The following table holds calculated values. It gives the minimum direct gaps for 6 crystals that contain fluorine. The calculations used LDA in GPAW with local orbitals. Before these calculations, the structures were relaxed with another method. That method was r2SCAN+D3(BJ). The column for mean atomic mass needs no calculation. It is taken from the chemical formula.

```
crystal        mean atomic mass (u)  minimum direct gap (eV)
PbF4 (C2/c)                   56.64                      1.5
PbF4 (I4/mmm)                 56.64                      2.0
SnF4 (C2/c)                   38.94                      3.0
SnF4 (I4/mmm)                 38.94                      3.1
GeF4 (C2/c)                   29.72                      5.5
SiF4 (C2/c)                   20.82                      7.9
```

The minimum direct gap ranges from 1.5 eV for PbF4 (C2/c) to 7.9 eV for SiF4. The table shows a tendency. The minimum direct gap mostly falls as the mean atomic mass grows. In the series SiF4 7.9 eV, GeF4 5.5 eV, SnF4 (C2/c) 3.0 eV, PbF4 (C2/c) 1.5 eV, one element is replaced by the next one down its group. The minimum direct gap decreases with each step.